**Minimum optical phonon frequency and volume per atom of crystals that contain lanthanum**

The table covers 17 crystals that contain lanthanum. Its columns give the minimum optical phonon frequency and volume per atom, computed with MACE-MPA-0 in MACE. Bear in mind that the mean atomic mass is not a computed value. The formula fixes it.

| crystal | min. optical phonon at Γ (cm⁻¹) | volume per atom (Å³) | mean atomic mass (u) |
|---|---|---|---|
| LaN2 (I4/mmm) | 163.73 | 14.9 | 55.6 |
| LaCu2 (P6/mmm) | 106.58 | 21.1 | 88.7 |
| La2MnGa6 (Fm-3m) | 73.11 | 20.3 | 83.5 |
| LaNbS4 (I4_1/a) | 59.07 | 24.7 | 60.0 |
| La2TiPbO6 (R-3) | 47.21 | 15.3 | 62.9 |
| La2Lu2Y2O9 (P3m1) | 42.25 | 14.4 | 63.3 |
| LaGaGe (I-4m2) | -30.85 | 23.6 | 93.8 |
| KLaTa2O6 (P4/mmm) | -37.71 | 13.3 | 63.6 |
| La2ZrZnO6 (R-3) | -66.45 | 13.7 | 53.0 |
| La2VFeO6 (P4/mmm) | -96.93 | 12.4 | 48.1 |
| KLaZrHfO6 (I-4) | -103.42 | 14.0 | 54.4 |
| La2GePbO6 (I4/m) | -186.73 | 14.6 | 65.4 |
| La2YAlO6 (P-6m2) | -187.05 | 15.5 | 49.0 |
| CaLaTi2O6 (Fm-3m) | -189.94 | 12.1 | 37.1 |
| LaNbO4 (P-4m2) | -221.78 | 12.8 | 49.3 |
| LiLaTi2O6 (P4/mmm) | -231.05 | 11.9 | 33.8 |
| La2TiFeO6 (Fm-3m) | -235.76 | 12.5 | 47.8 |

On the whole, a crystal with a larger volume per atom also has a higher minimum optical phonon frequency. This is a tendency, not a law. LaGaGe and LaN2 break the pattern. With 23.6 Å³ against 14.9 Å³, LaGaGe has the larger volume per atom. Its minimum optical phonon frequency of -30.85 cm⁻¹ is lower than the 163.73 cm⁻¹ of LaN2. The minimum optical phonon frequency ranges from -235.76 cm⁻¹ for La2TiFeO6 to 163.73 cm⁻¹ for LaN2.

In this table, a negative frequency stands for an imaginary one. An imaginary frequency means the structure is not stable in this form.